This entry collects 17 films with (100) faces that contain oxygen. For each one I list the surface energy and ionisation energy, calculated in Quantum ESPRESSO 7.5 at the PBE level.

```
crystal         crystal structure    film  surface energy (J/m²)  ionisation energy (eV)
AlNO4(100)                    I-4   6.9 Å                   -0.6                   6.922
NbSi2BiO8(100)              I-4m2   6.9 Å                    0.4                   6.652
AlGaO3(100)                  C2/m  11.9 Å                    0.4                   7.099
Na4ZrCO6(100)                  C2   9.3 Å                    0.5                   4.343
TaNbO5(100)                Pmn2_1   5.8 Å                    0.6                   6.186
LaCuSO(100)                P4/nmm   8.0 Å                    0.7                   3.975
WO3(100)                   P4/ncc  10.7 Å                    0.7                   8.603
MgPbO2(100)                P4/nmm   8.0 Å                    0.7                   4.435
Na6PbO5(100)                 I4mm   7.8 Å                    0.8                   3.725
GeO2(100)                  rutile  15.6 Å                    0.8                   8.217
SrBiBrO2(100)                Cmcm   8.8 Å                    0.8                   5.690
MgSiO3(100)                  C2/m  10.4 Å                    0.9                   6.546
NbGaO4(100)                  Cmmm   6.5 Å                    1.0                   7.465
CaLaAlO4(100)                I4mm   7.5 Å                    1.1                   4.840
CaZrO3(100)                  Pnma  11.6 Å                    1.1                   6.120
YScO3(100)                   Pnma   8.6 Å                    1.2                   5.813
LiSiNO(100)                Pca2_1   7.9 Å                    1.5                   5.990
```

I find no clear relation between the surface energy and the ionisation energy in this table.